**Density of states near the Fermi level and distance to the site's neighbours across a set of point defects in crystals that contain sodium**

This table collects calculated values for 7 point defects in crystals that contain sodium. The properties shown are density of states near the Fermi level and distance to the site's neighbours, and every value comes from PBEsol calculations in VASP 6.6.1.

```
crystal     crystal structure                                                                defect  DOS within 0.4 eV of the Fermi level (states/eV per atom)  mean distance to neighbours (Å)
NaAlSi                 P4/nmm  Zn-doped, +0.75% biaxial strain in the (001) plane, cell of 24 atoms                                                       0.19                             2.58
Na2Zn2SbAs               P4mm                                                                25% Li                                                       0.16                             2.68
Na3N                   P6/mmm                                                               12.5% O                                                       0.10                             2.52
Na5Cd2As3              I4/mmm                                                                20% Ba                                                       0.27                             3.38
NaSn5                 P-42_1m                                            Sb-doped, cell of 24 atoms                                                       0.26                             3.35
KBaNa4                  P-6m2                                                              4.17% Hf                                                       0.80                             3.54
NaTl                    Fd-3m                                                                25% In                                                       0.32                             3.21
```

The crystal with the largest distance to the site's neighbours is KBaNa4 with 4.17% Hf (3.54 Å), and the one with the smallest distance to the site's neighbours is Na3N with 12.5% O (2.52 Å). In this table, a higher density of states near the Fermi level mostly comes with a larger distance to the site's neighbours. We should read this as a tendency, since not every pair of crystals follows it. We can see an exception when we compare Zn-doped NaAlSi with Na2Zn2SbAs with 25% Li. Zn-doped NaAlSi has the higher density of states near the Fermi level (0.19 states/eV per atom against 0.16 states/eV per atom), and yet its distance to the site's neighbours of 2.58 Å is smaller than the 2.68 Å of Na2Zn2SbAs with 25% Li.